The table covers 20 films with (001) faces. For each one it lists the density of states near the Fermi level and work function, as calculated in SIESTA with RPBE. The structures used here had already been relaxed with another method, PBE.

| crystal | crystal structure | film | DOS within 0.2 eV of the Fermi level (states/eV per atom) | work function (eV) |
|---|---|---|---|---|
| HfN(001) | rock salt | 4.5 Å | 0.43 | 1.9 |
| TiN(001) | rock salt | 8.5 Å | 0.53 | 2.5 |
| HfTi2N3(001) | Immm | 9.3 Å | 0.35 | 2.9 |
| SrAg2Hg(001) | Cmcm | 15.1 Å | 0.41 | 3.0 |
| LaMnSi2(001) | Cmcm | 4.0 Å | 0.58 | 3.1 |
| HfAl2Pd3(001) | – | 7 Å, Hf at the surface | 0.47 | 3.1 |
| Fe(001) | bcc | 14.2 Å | 1.01 | 3.2 |
| ZrHfC2(001) | – | 9 Å, Zr at the surface | 0.16 | 3.3 |
| FeNi(001) | Cccm | 3.7 Å | 1.23 | 3.5 |
| HfC(001) | rock salt | 7.0 Å | 0.16 | 3.5 |
| Ta2NbC3(001) | Immm | 9.5 Å | 0.38 | 3.7 |
| Al3Ag2(001) | C2/m | 5.0 Å | 0.43 | 4.0 |
| MnSi(001) | P2_13 | 6.8 Å | 0.62 | 4.0 |
| NiO(001) | rock salt | 4.2 Å | 0.35 | 4.0 |
| Al2Co(001) | P2/m | 12.7 Å | 0.60 | 4.1 |
| AlPd(001) | – | 7 Å, Al at the surface | 0.31 | 4.2 |
| Al2Pd3Ge(001) | – | 7 Å, Ge at the surface | 0.32 | 4.2 |
| NiSi(001) | Pnma | 11.3 Å | 0.40 | 4.2 |
| Al2Pd3Pt(001) | – | 7 Å, Pt at the surface | 0.41 | 4.6 |
| PdSe2(001) | Pa-3 | 12.5 Å | 0.45 | 4.8 |

In this table there is no clear relation between work function and density of states near the Fermi level. If we sort the table by work function, PdSe2(001) comes out on top with 4.8 eV and HfN(001) at the bottom with 1.9 eV. The mean work function is 2.4 eV for the 3 crystals that contain nitrogen and 3.8 eV for all the others.